**Computed maximum shift of a host atom and gap between filled and empty levels of selected point defects in crystals that contain magnesium**

Below are the maximum shift of a host atom and gap between filled and empty levels of 8 point defects in crystals that contain magnesium. The values are results of PBEsol calculations carried out with VASP.

| crystal | crystal structure | defect | max. shift of a host atom (Å) | gap between filled and empty levels (eV) |
|---|---|---|---|---|
| Mg3Cd3Te5Se | P3m1 | Se interstitial, cell of 37 atoms | 1.3 | 1.12 |
| MgZn2SeS2 | P3m1 | S vacancy (next to 4 Zn), cell of 23 atoms | 0.7 | 1.53 |
| MgZnAl4O8 | F-43m | Li interstitial, cell of 29 atoms | 0.3 | 0.00 |
| Mg2TaMoO6 | R3 | Mg-on-Ta antisite, cell of 40 atoms | 0.2 | 0.06 |
| MgZnGe2O6 | R3 | Ge-on-Mg antisite, cell of 40 atoms | 0.1 | 1.43 |
| Mg3Zn2CdSe6 | P3m1 | Mg-on-Zn antisite (site 2 of 2), cell of 36 atoms | 0.1 | 1.32 |
| MgZnO2 | P3m1 | Zn-on-Mg antisite, cell of 36 atoms | 0.0 | 1.60 |
| Mg4ZnO5 | R-3m | O vacancy (site 2 of 3), cell of 39 atoms | 0.0 | 1.04 |

No clear relation between the maximum shift of a host atom and the gap between filled and empty levels can be seen in this table. Separating the 3 crystals that contain selenium from the others gives mean maximum shifts of a host atom of 0.7 Å and 0.1 Å, respectively.